The table below lists ionisation energy, band gap and electron affinity for 6 films that contain scandium. All values were calculated with vdW-DF-C09 in SIESTA 5.4.2. Before these calculations, the structures were relaxed with PBE.

```
crystal	crystal structure	film	ionisation energy (eV)	band gap (eV)	electron affinity (eV)
ScInN2(10-10)	R-3m	3.8 Å	4.5	0.5	4.0
YSc3In3Bi2N9(010)	–	7 Å, Bi at the surface	3.7	0.6	3.1
Sc3Al2N5(100)	C2/m	13.9 Å	4.5	0.9	3.6
YScInN3(010)	–	7 Å, Y at the surface	3.9	1.2	2.7
ScGaN2(11-20)	P3m1	8.5 Å	4.3	1.8	2.5
ScInO3(100)	C2/m	11.6 Å	6.1	1.9	4.2
```

The trend is positive. Crystals whose ionisation energy is higher usually show a larger electron affinity. ScGaN2(11-20) and YSc3In3Bi2N9(010) do not fit. With 4.3 eV against 3.7 eV, ScGaN2(11-20) has the higher ionisation energy. Its electron affinity, 2.5 eV, is nonetheless smaller than that of YSc3In3Bi2N9(010), 3.1 eV. The ionisation energy of ScInO3(100) is the highest in the set (6.1 eV). The ionisation energy of YSc3In3Bi2N9(010) is the lowest (3.7 eV).